This memo covers 14 crystals that contain lanthanum. For each one the table gives the density and formation energy, calculated with RPBE in SIESTA. Volumes from RPBE are usually a little larger than measured, so the densities here are likely slightly low.

| crystal | structure | density (g/cm³) | formation energy (eV/atom) |
|---|---|---|---|
| Sr2LaIn | Heusler | 4.4 | -0.05 |
| LaSc3O6 | R3 | 4.6 | -3.37 |
| La2CdSi | Amm2 | 5.8 | -0.46 |
| La2FeBiO6 | P-6m2 | 6.2 | -2.23 |
| La4AsN3 | Pm-3m | 6.2 | -1.14 |
| La3In | Fm-3m | 6.3 | -0.14 |
| La3InN | Pm-3m | 6.5 | -0.89 |
| La2InBiO6 | P-6m2 | 6.5 | -2.30 |
| La3Ge2N3O4 | Immm | 6.8 | -1.66 |
| La2CdPb | Amm2 | 7.2 | -0.43 |
| LaAl2BiO6 | R32 | 7.3 | -2.54 |
| LaGa2BiO6 | R32 | 7.7 | -1.92 |
| LaAlAu3Si | P2/m | 10.6 | -0.52 |
| LaAlInAu3 | P2/m | 10.8 | -0.55 |

There is no consistent pattern linking formation energy to density among these entries. I split the table into the 3 crystals that contain aluminium and the remainder. The mean density is 9.6 g/cm³ in the first group and 6.2 g/cm³ in the second. LaAlInAu3 has the highest density in the table, at 10.8 g/cm³, and Sr2LaIn the lowest density, at 4.4 g/cm³.